## Comparing crystals that contain oxygen by exciton binding energy and refractive index at 589 nm with excitons

Using HSE06+BSE in VASP, we calculated the exciton binding energy and refractive index at 589 nm with excitons of 7 crystals that contain oxygen, and the results are collected in the table below. Before any of these values were calculated, the structures were relaxed using HSE06+D3. The mean atomic mass is given by the formula of each crystal, not by the calculations. Calculations of this kind cannot tell us whether all of these crystals can actually be made, and some of them exist only on paper.

```
crystal           mean atomic mass (u)  binding energy of the lowest direct exciton (eV)  refractive index at 589 nm, with excitons
H4CN2O (P-42_1m)                   7.5                                              2.40                                      1.657
H4CN2O (P2_1/c)                    7.5                                              2.00                                      1.635
CO2 (Cmce)                        14.7                                              4.91                                      1.496
CO2 (Pbcn)                        14.7                                              4.56                                      1.492
ZrMo2O8 (P-3m1)                   37.4                                              1.26                                      2.098
ZrWMoO8 (P3m1)                    45.4                                              1.31                                      2.063
ZrW2O8 (P-3m1)                    53.4                                              1.16                                      2.028
```

As a loose trend, the refractive index at 589 nm with excitons is lower in those crystals whose exciton binding energy is larger. The comparison of H4CN2O (P-42_1m) with H4CN2O (P2_1/c) goes against the trend. With 2.40 eV to 2.00 eV, H4CN2O (P-42_1m) has the larger exciton binding energy, but with 1.657 to 1.635, its refractive index at 589 nm with excitons is the higher of the two. For refractive index at 589 nm with excitons, ZrMo2O8 sits at the upper end of the table with 2.098 and CO2 (Pbcn) at the lower end with 1.492. A mean refractive index at 589 nm with excitons of 2.063 for the 3 crystals that contain zirconium compares with 1.570 for all the others.